**Films with (11-20) faces, surface energy and electron affinity**

I calculated the surface energy and electron affinity of 7 films with (11-20) faces with PBE in Quantum ESPRESSO, and the table below lists the results.

| crystal | crystal structure | film | surface energy (J/m²) | electron affinity (eV) |
|---|---|---|---|---|
| CsK3Cl4(11-20) | R-3m | 11.6 Å | 0.2 | 1.42 |
| Sr2SO(11-20) | R-3m | 7.9 Å | 0.6 | 1.97 |
| AlSb(11-20) | wurtzite | 4.4 Å | 0.4 | 3.77 |
| InP(11-20) | wurtzite | 8.4 Å | 0.5 | 3.98 |
| Ge3C(11-20) | R3m | 3.7 Å | 0.4 | 4.07 |
| HfAlN2F(11-20) | P-6m2 | 6.6 Å | 0.9 | 4.20 |
| Al2GaInN4(11-20) | P3m1 | 4.9 Å | 1.6 | 4.29 |

I get the smallest electron affinity for CsK3Cl4(11-20) (1.42 eV) and the largest electron affinity for Al2GaInN4(11-20) (4.29 eV). On the whole the electron affinity goes up with the surface energy, with some exceptions.

Compare Sr2SO(11-20) and Ge3C(11-20). The surface energy of Sr2SO(11-20) is higher (0.6 J/m² against 0.4 J/m²), and still its electron affinity is smaller (1.97 eV against 4.07 eV). I split the table: the 3 crystals that contain aluminium average 4.09 eV in electron affinity, the remaining ones 2.86 eV.